**Calculated gap between filled and empty levels and maximum atomic spin moment of point defects in crystals that contain nitrogen**

Calculations with PBE in VASP give the gap between filled and empty levels and maximum atomic spin moment for each of the 10 point defects in crystals that contain nitrogen in the table. Before these calculations, the structures had been relaxed with r2SCAN.

| crystal | crystal structure | defect | gap between filled and empty levels (eV) | max. spin moment of an atom (μB) |
|---|---|---|---|---|
| AlN | wurtzite | Al interstitial, cell of 49 atoms | 0.124 | 0.035 |
| ScN | zinc blende | Cd-doped, cell of 32 atoms | 0.000 | 0.095 |
| Sc2GaIn2N5 | Cm | N vacancy (site 2 of 5), cell of 29 atoms | 0.000 | 0.103 |
| KCSN | Pbcm | O-doped, cell of 32 atoms | 1.130 | 0.270 |
| Hf3Ge3N8 | Imm2 | 12.5% C | 0.000 | 0.273 |
| Al2InN3 | Cm | far pair of C dopants, cell of 36 atoms | 0.040 | 0.298 |
| Si5GeN8 | Pm | 20% Ga | 0.000 | 0.310 |
| Li4HN | I4_1/a | C-doped, cell of 24 atoms | 0.046 | 0.343 |
| Ge3N4 | I-43d | C-doped, cell of 28 atoms | 0.872 | 0.368 |
| Si2GeN4 | P1 | Si vacancy (site 8 of 8), cell of 27 atoms | 0.039 | 0.636 |

Sorting the crystals by gap between filled and empty levels leaves the maximum atomic spin moment without any clear order, so the two appear unrelated in this set.